## Crystals of space group Immm that contain oxygen: mean nearest-neighbour distance, transverse speed of sound and electronic permittivity

For 6 crystals of space group Immm that contain oxygen, we compute the mean nearest-neighbour distance, transverse speed of sound and electronic permittivity with PBEsol, using the unnamed code, and collect the results in the table below.

```
crystal    mean nearest-neighbour distance (Å)  transverse speed of sound (km/s)  electronic relative permittivity
Si3SnO8                                  1.802                               5.4                              3.77
SiGe2SnO8                                1.849                               4.4                              4.27
Hf2SiSnO8                                1.907                               3.6                              4.55
Hf3TiO8                                  2.010                               3.5                              5.47
SrZn2O3                                  2.095                               3.1                              4.65
SrCa2O3                                  2.316                               2.6                              3.87
```

When we rank the crystals by mean nearest-neighbour distance and by transverse speed of sound, one ranking turns out to be the other read backwards. The mean transverse speed of sound is 4.5 km/s for the 3 crystals that contain silicon, compared with 3.1 km/s for the rest of the table.